The table lists the band gap, electron affinity and ionisation energy of 6 films with (010) faces that contain sulfur, calculated with r2SCAN+rVV10 in VASP 6.6.1. The geometries used here come from a relaxation with r2SCAN.

| crystal | crystal structure | film | band gap (eV) | electron affinity (eV) | ionisation energy (eV) |
|---|---|---|---|---|---|
| KCSN(010) | Pbcm | 16.4 Å | 4.583 | 1.6 | 6.2 |
| TlBS3(010) | P2_1/c | 5.9 Å | 2.471 | 2.5 | 4.9 |
| MgPbS2(010) | Pmmn | 17.1 Å | 1.746 | 3.0 | 4.7 |
| BaAg2SnS4(010) | I222 | 7.1 Å | 2.002 | 3.9 | 5.9 |
| Cd2HgTe2S(010) | Imm2 | 4.5 Å | 1.357 | 4.2 | 5.5 |
| AlGaS3(010) | Cc | 12.8 Å | 2.538 | 4.2 | 6.7 |

Of all entries, KCSN(010) has the largest band gap and Cd2HgTe2S(010) the smallest: 4.583 eV and 1.357 eV. Ionisation energy and band gap mostly rise together: a higher ionisation energy usually means a larger band gap. An exception: the ionisation energy of BaAg2SnS4(010) is higher than that of TlBS3(010) (5.9 eV against 4.9 eV), but its band gap is smaller (2.002 eV against 2.471 eV).